Crystals that contain arsenic and their computed densities

For 9 crystals that contain arsenic, we calculated densities with PBE as implemented in GPAW, and the results are collected below. Unlike the other columns, the mean atomic mass needs no calculation, since the formula fixes it. These calculations say nothing about whether every crystal here can actually be made. Some are known only on paper.

| crystal | density (g/cm³) | mean atomic mass (u) |
|---|---|---|
| Na3As2PH18 (P-3m1) | 1.990 | 11 |
| BaSr2AsP (P4mm) | 3.323 | 84 |
| AlAs (R-3m) | 3.457 | 51 |
| Al2BAs2P (I-4m2) | 3.510 | 41 |
| Al2BSbAs2 (I-4m2) | 4.210 | 56 |
| Ga3As2P (P3m1) | 4.686 | 65 |
| Zn2SnAsP (P4mm) | 5.129 | 71 |
| CdSnBiAs (R3m) | 6.293 | 129 |
| SnAs (rock salt) | 6.602 | 97 |

The highest density in the table belongs to SnAs (6.602 g/cm³), the lowest to Na3As2PH18 (1.990 g/cm³). The mean atomic mass and the density move in the same direction for most of these crystals, with a higher mean atomic mass generally meaning a higher density. The tendency does not hold for BaSr2AsP compared with Al2BSbAs2. Although the mean atomic mass of BaSr2AsP is higher, at 84 u against 56 u, its density of 3.323 g/cm³ is lower than the 4.210 g/cm³ of Al2BSbAs2. BaSr2AsP has heavier atoms than Al2BSbAs2, yet it is less dense. That is because its atoms take up more room: 41.820 Å³ per atom compared with 22.113 Å³.